# Crystals that contain aluminium compared by density and mean nearest-neighbour distance

This section collects density and mean nearest-neighbour distance for 10 crystals that contain aluminium. The values are results of GFN1-xTB calculations carried out with tblite 0.8.0. Only the mean atomic mass is not a calculated quantity here. It is fixed by the formula.

<table>
<tr><th>crystal</th><th>mean atomic mass (u)</th><th>density (g/cm³)</th><th>mean nearest-neighbour distance (Å)</th></tr>
<tr><td>Al5Ga2As5P2 (R3m)</td><td>50.8</td><td>3.8</td><td>2.4139</td></tr>
<tr><td>AlGaAsP (Pmc2_1)</td><td>50.7</td><td>3.8</td><td>2.4036</td></tr>
<tr><td>Al2In2BP5 (Cm)</td><td>44.9</td><td>3.5</td><td>2.2849</td></tr>
<tr><td>Al2InP3 (R3)</td><td>43.6</td><td>3.1</td><td>2.4235</td></tr>
<tr><td>GaAlP2 (P-4m2)</td><td>39.7</td><td>3.0</td><td>2.4082</td></tr>
<tr><td>Al6As3P2N (P3m1)</td><td>38.6</td><td>3.2</td><td>2.2921</td></tr>
<tr><td>Al5As2P2N (R3m)</td><td>36.1</td><td>3.0</td><td>2.2656</td></tr>
<tr><td>AlB6As3N4 (Cm)</td><td>26.6</td><td>4.6</td><td>1.7516</td></tr>
<tr><td>AlB6P7 (R3m)</td><td>22.0</td><td>2.8</td><td>2.0114</td></tr>
<tr><td>AlB6AsN6 (Fmm2)</td><td>17.9</td><td>2.6</td><td>1.4969</td></tr>
</table>

The mean nearest-neighbour distance ranges from 1.4969 Å for AlB6AsN6 to 2.4235 Å for Al2InP3. The mean nearest-neighbour distance and the mean atomic mass tend to rise together: a larger mean nearest-neighbour distance usually comes with a higher mean atomic mass. An exception is found in Al2InP3 and AlGaAsP. The mean nearest-neighbour distance is 2.4235 Å for Al2InP3 and 2.4036 Å for AlGaAsP, so Al2InP3 has the larger mean nearest-neighbour distance, while its mean atomic mass, 43.6 u, is lower than that of AlGaAsP, 50.7 u.